For 12 crystals that contain thallium, the elastic constant C11 and elastic constant C12 given here were computed with PBE, using VASP 6.6.1. Unlike the other columns, the mean atomic mass comes from the formula alone and not from the calculations.

| crystal | structure | mean atomic mass (u) | C11 (GPa) | C12 (GPa) |
|---|---|---|---|---|
| Tl2Te5 | I4/m | 150 | 22.9 | -1.82 |
| TlBr | rock salt | 142 | 34.5 | 7.07 |
| TlI | CsCl type | 166 | 31.3 | 9.11 |
| InTlTe2 | I4/mcm | 144 | 28.4 | 13.86 |
| TlSe | I4/mcm | 142 | 31.6 | 14.65 |
| Cs2GaTlF6 | Fm-3m | 65 | 60.4 | 20.82 |
| TlAu3O2 | P-3m1 | 138 | 30.2 | 22.61 |
| Li2TlAg | Heusler | 82 | 43.0 | 29.68 |
| YTl3 | Cu3Au type | 176 | 62.1 | 38.87 |
| TlSbO3 | R-3 | 75 | 118.2 | 49.50 |
| LiTlF4 | R-3m | 48 | 93.9 | 51.33 |
| TlCo3N | Pm-3m | 79 | 295.0 | 132.21 |

Crystals with a higher elastic constant C11 tend to have a higher elastic constant C12 as well, though the trend is not strict. Among the crystals that break the pattern are TlBr and TlAu3O2, where a higher elastic constant C11 for TlBr (34.5 GPa against 30.2 GPa) goes with a lower elastic constant C12 (7.07 GPa against 22.61 GPa). No crystal here exceeds TlCo3N in elastic constant C11, and none falls below Tl2Te5, whose value of 22.9 GPa compares with 295.0 GPa for TlCo3N.